## Table of outward shift of the neighbours and density of states near the Fermi level for point defects in crystals that contain titanium

For 10 point defects in crystals that contain titanium, the table gives the outward shift of the neighbours and density of states near the Fermi level as calculated with LDA in CP2K.

| crystal | crystal structure | defect | mean outward shift of neighbours (Å) | DOS within 0.4 eV of the Fermi level (states/eV per atom) |
|---|---|---|---|---|
| TiSnSe4 | P-3m1 | Sn-on-Ti antisite, cell of 24 atoms | 0.122 | 0.270 |
| TiMoSe4 | P-6m2 | Se vacancy (next to 3 Ti), cell of 23 atoms | 0.254 | 0.285 |
| Ti5CN4 | C2/m | Ti vacancy (next to 6 N), cell of 29 atoms | 0.078 | 0.288 |
| TiAl4Cu | I-4m2 | Ti vacancy, cell of 23 atoms | -0.009 | 0.380 |
| TiSe2 | CdI2 type | Ti vacancy, cell of 26 atoms | 0.005 | 0.395 |
| TiMoTe4 | P-6m2 | Mo-on-Ti antisite, +1.5% biaxial strain in the (0001) plane, cell of 24 atoms | -0.017 | 0.441 |
| TiSb2 | I4/mcm | Ti vacancy, cell of 23 atoms | 0.010 | 0.483 |
| ZrTi3Si8 | C222 | Si vacancy (site 1 of 3), cell of 23 atoms | -0.018 | 0.497 |
| TiNiSi2 | P4/mmm | Ti vacancy, cell of 31 atoms | -0.118 | 0.500 |
| TiSnTe4 | P2/m | Ti-on-Sn antisite, cell of 24 atoms | -0.194 | 0.545 |

The table places the Ti-on-Sn antisite in TiSnTe4 at one end of the density of states near the Fermi level range, with 0.545 states/eV per atom, and the Sn-on-Ti antisite in TiSnSe4 at the other, with 0.270 states/eV per atom. Most crystals that have a higher density of states near the Fermi level show a smaller outward shift of the neighbours.

Compare the Ti vacancy in TiSb2 with the Ti vacancy in TiAl4Cu: the Ti vacancy in TiSb2 has the higher density of states near the Fermi level, 0.483 states/eV per atom against 0.380 states/eV per atom, while its outward shift of the neighbours of 0.010 Å is larger than the -0.009 Å of the Ti vacancy in TiAl4Cu. Averaging the density of states near the Fermi level gives 0.317 states/eV per atom over the 3 crystals that contain selenium and 0.448 states/eV per atom over the others.